The following table gives calculated longitudinal speed of sound, volume per atom, Debye temperature and formation energy for 15 crystals of space group P4/mmm. The calculations used MACE-MPA-0 and were carried out with MACE 0.3.16.

| crystal | longitudinal speed of sound (km/s) | volume per atom (Å³) | elastic Debye temperature (K) | formation energy (eV/atom) |
|---|---|---|---|---|
| GaInP2 | 5.14 | 19.12 | 348.4 | 0.0198 |
| CoNi6Cu | 6.02 | 11.07 | 485.0 | 0.0114 |
| NiPdSi4 | 5.73 | 14.98 | 286.4 | −0.2557 |
| TiTaAl2 | 5.79 | 16.45 | 396.4 | −0.3160 |
| TaAlCo2 | 5.36 | 12.99 | 366.3 | −0.4020 |
| LiInO | 4.49 | 13.59 | 329.2 | −1.2290 |
| Sc2PBr3 | 4.93 | 25.60 | 320.2 | −1.4040 |
| BaPdO2 | 4.51 | 16.74 | 319.2 | −1.6360 |
| Ba2RuPbO6 | 4.88 | 15.20 | 370.9 | −1.8271 |
| Ba2SrRu3O9 | 5.96 | 13.14 | 418.4 | −1.8711 |
| CsNb2BiO7 | 4.55 | 16.32 | 318.7 | −2.3171 |
| Ba2NbPbO6 | 5.19 | 16.18 | 365.2 | −2.4399 |
| Mg3ZnO4 | 8.15 | 9.80 | 736.0 | −2.4839 |
| NaLaHf2O6 | 6.15 | 13.84 | 454.6 | −3.4201 |
| Ba2CaHf3O9 | 6.09 | 14.50 | 465.4 | −3.4859 |

Across the table, the longitudinal speed of sound mostly rises with the Debye temperature, though not in every case. One case that departs from this is Ba2RuPbO6, whose Debye temperature of 370.9 K exceeds the 286.4 K of NiPdSi4, while its longitudinal speed of sound of 4.88 km/s is lower than the 5.73 km/s of NiPdSi4.